For 13 aluminium-doped crystals we collect here the distance to the site's neighbours, substitution energy and gap between filled and empty levels, obtained from calculations with HSE06 in the unnamed plane-wave code.

```
crystal      crystal structure                      defect  mean distance to neighbours (Å)  substitution energy (eV)  gap between filled and empty levels (eV)
ScZrAgSe4                 Imma  Al-doped, cell of 28 atoms                             2.58                       2.8                                     1.016
Ga2Te5                    I4/m  Al-doped, cell of 56 atoms                             2.64                      -0.4                                     1.658
InCuSiSe4                  I-4  Al-doped, cell of 35 atoms                             2.39                       0.0                                     0.000
Ga2S3                     P6_1  Al-doped, cell of 30 atoms                             2.27                      -1.0                                     2.970
BaCuSi2P3               P2_1/m  Al-doped, cell of 28 atoms                             2.39                       0.3                                     0.000
WSi2                    P6_222  Al-doped, cell of 27 atoms                             2.63                      -0.3                                     0.000
HfPbO3                     R3c  Al-doped, cell of 30 atoms                             2.01                      -0.5                                     1.083
GaCd2AgTe4               I-42m  Al-doped, cell of 32 atoms                             2.63                      -0.4                                     1.431
YGaO3                     Pnma  Al-doped, cell of 40 atoms                             1.93                      -3.1                                     6.042
Zn4BeTe2Se3               Imm2  Al-doped, cell of 30 atoms                             2.56                       1.6                                     0.000
In4CdP4S                   R3m  Al-doped, cell of 40 atoms                             2.41                      -0.7                                     1.386
InCuTe2                  I-42d  Al-doped, cell of 32 atoms                             2.66                      -0.3                                     1.169
ZnHgSn2Sb4                 I-4  Al-doped, cell of 32 atoms                             2.69                      -0.1                                     0.000
```

- Crystals with a larger gap between filled and empty levels mostly show a lower substitution energy, even if a few do not follow this pattern.
- A counterexample is provided by Al-doped ScZrAgSe4 and Al-doped InCuSiSe4. With a gap between filled and empty levels of 1.016 eV, Al-doped ScZrAgSe4 lies above Al-doped InCuSiSe4 at 0.000 eV, but its substitution energy, at 2.8 eV, is higher than the 0.0 eV found for Al-doped InCuSiSe4.
- The 3 crystals that contain selenium have a mean substitution energy of 1.5 eV, the others one of -0.7 eV.

Here the defects carry no charge, and their energies assume that atoms are exchanged with the pure elements.